For 12 crystals of the NiAs type, the table lists density, lattice parameter c and density of states near the Fermi level as calculated at the r2SCAN level in VASP. Note on the table: the mean atomic mass is taken from the formula and is not a calculated quantity.

```
crystal  density (g/cm³)  c (Å)  mean atomic mass (u)  DOS within 0.2 eV of the Fermi level (states/eV per atom)
HfTe               10.97  7.870                 153.0                                                       0.32
PtGe               12.96  5.382                 133.9                                                       0.41
CdTe                6.98  7.069                 120.0                                                       0.21
PtSi               11.70  5.299                 111.6                                                       0.33
MoSb                8.46  5.238                 108.9                                                       0.66
TaS                11.53  6.708                 106.5                                                       0.58
NiSn                8.65  5.051                  88.7                                                       0.51
MnSb                6.78  5.806                  88.3                                                       0.40
TiSn                6.21  6.698                  83.3                                                       0.50
TcN                 9.70  5.655                  55.5                                                       0.61
SiGe                4.68  5.762                  50.4                                                       0.34
AlCu                4.99  4.966                  45.3                                                       0.37
```

On the whole, the mean atomic mass rises with the density, though not for every pair. TaS goes against this. Its density is higher than that of CdTe (11.53 g/cm³ against 6.98 g/cm³), yet its mean atomic mass is lower (106.5 u against 120.0 u). The volume per atom of CdTe is 28.533 Å³, compared with 15.334 Å³ for TaS. Since density is mass per volume, this extra room more than makes up for the heavier atoms of CdTe, and CdTe ends up the less dense of the two. I find the largest value of density for PtGe, 12.96 g/cm³, and the smallest for SiGe, 4.68 g/cm³.